**Calculated density of states near the Fermi level and maximum atomic spin moment of point defects in crystals that contain platinum**

The table below lists the density of states near the Fermi level and maximum atomic spin moment of 18 point defects in crystals that contain platinum, as calculated with r2SCAN in the unnamed code. The crystal structures used here had previously been relaxed with PBE.

```
crystal	crystal structure	defect	DOS within 0.4 eV of the Fermi level (states/eV per atom)	max. spin moment of an atom (μB)
Pd4Pt2Si2Ge	Amm2	Fe-doped, cell of 36 atoms	0.2	2.268
Al3CoNiPt	C2/m	Ir-doped, cell of 24 atoms	0.3	1.294
CoPtSiGe	Pm	Co interstitial, cell of 33 atoms	0.3	0.879
FeHgPt2	P4/mmm	Hg vacancy, cell of 31 atoms	0.5	3.490
TiAl2CoPt2	Amm2	W-doped, cell of 36 atoms	0.5	1.327
Fe3Co5Pt2	P4/mmm	16.7% Ga	0.6	3.043
FeCoNiPt	P4/mmm	Ni-on-Pt antisite, cell of 32 atoms	0.7	3.195
Fe2Ni2PdPt3	Cmmm	16.7% Au	0.7	3.489
FePt3	P4/mmm	Au-doped, cell of 32 atoms	0.7	3.631
FeNiPt	Cm	Ni vacancy (next to 3 Fe, 3 Ni and 6 Pt), cell of 35 atoms	0.8	3.267
MnPt3	Cu3Au type	Cr-doped, cell of 32 atoms	0.8	4.117
Mn5Pt2Re	P4/mmm	Pt vacancy (next to 12 Mn), cell of 31 atoms	0.8	3.807
VPt3	Cu3Au type	W-doped, cell of 32 atoms	0.8	1.810
FePt	R-3m	Pt vacancy, cell of 31 atoms	0.8	3.229
FeNi6Pt	P4/mmm	Ag-doped, cell of 32 atoms	0.9	3.178
NiPt	P4/mmm	H interstitial, cell of 33 atoms	1.0	0.992
CoNiPt	P3m1	Cu-doped, cell of 27 atoms	1.0	2.113
NiPt3	Cu3Au type	Ni vacancy, cell of 31 atoms	1.1	1.152
```

Of the crystals listed, Cr-doped MnPt3 has the largest maximum atomic spin moment, 4.117 μB, and the Co interstitial in CoPtSiGe has the smallest maximum atomic spin moment, 0.879 μB. No clear relation between maximum atomic spin moment and density of states near the Fermi level is apparent in this table. Separating the 8 crystals that contain iron from the others gives mean maximum atomic spin moments of 3.315 μB and 1.976 μB, respectively.